### Density, minimum optical phonon frequency and maximum zone-centre phonon frequency without LO shift for crystals that contain carbon

This table gives the density, minimum optical phonon frequency and maximum zone-centre phonon frequency without LO shift of 10 crystals that contain carbon. The values come from PET-OMat-S calculations run in UPET.

```
crystal,structure,density (g/cm³),min. optical phonon at Γ (cm⁻¹),"max. phonon at Γ, no LO shift (cm⁻¹)"
V2C,Fd-3m,5.64,187,766.66
TiZnCO,R3m,4.60,135,741.73
Zr3C2N,P6_3/mcm,6.77,191,637.58
BaV2C2,P4mm,4.76,27,674.98
Hf2Ti3B2C3,Cm,7.89,154,653.00
Zr3CN,R3c,6.64,147,554.11
ScInC3N6,Cm,3.51,67,2105.68
TiTa2VC4,Pmmm,10.04,118,732.12
Hf2TaC3,P-3m1,13.19,103,650.10
Si7Ge3SnC5,Pm,4.27,46,752.08
```

The largest value of the density is 13.19 g/cm³, for Hf2TaC3. The smallest is 3.51 g/cm³, for ScInC3N6. Crystals with a higher density mostly have a lower maximum zone-centre phonon frequency without LO shift. This is a tendency, and exceptions occur. Against the trend, the maximum zone-centre phonon frequency without LO shift of TiTa2VC4 is higher than that of Zr3CN, at 732.12 cm⁻¹ against 554.11 cm⁻¹. This holds although the density of TiTa2VC4 is higher, at 10.04 g/cm³ against 6.64 g/cm³.